## Crystals of space group F222 that contain silicon: lattice parameter c, lattice parameter b and density

VASP calculations at the r2SCAN level were carried out for 8 crystals of space group F222 that contain silicon, and the resulting lattice parameter c, lattice parameter b and density are tabulated below.

| crystal | c (Å) | b (Å) | density (g/cm³) |
|---|---|---|---|
| TiTaSi2Ge2 | 8.67 | 8.510 | 7.9 |
| Zr3Hf3Si2O16 | 10.03 | 10.011 | 7.4 |
| NbMoSi2Ge2 | 8.67 | 8.629 | 7.2 |
| TiTaSi4 | 8.59 | 8.300 | 6.6 |
| HfTiSi4 | 8.73 | 8.422 | 6.2 |
| TiNbSi4 | 8.58 | 8.320 | 4.9 |
| ZrTiSi4 | 8.77 | 8.490 | 4.5 |
| TiVSi4 | 8.42 | 8.082 | 4.4 |

Where the lattice parameter b is larger, the lattice parameter c is, as a rule, larger too. This tendency is not followed by NbMoSi2Ge2 and ZrTiSi4. Although NbMoSi2Ge2 has the larger lattice parameter b (8.629 Å against 8.490 Å), its lattice parameter c is smaller (8.67 Å against 8.77 Å). The largest lattice parameter b in the table is found for Zr3Hf3Si2O16 (10.011 Å), the smallest for TiVSi4 (8.082 Å). Such calculations give no indication of whether every one of these crystals can be made, and some of them exist only on paper.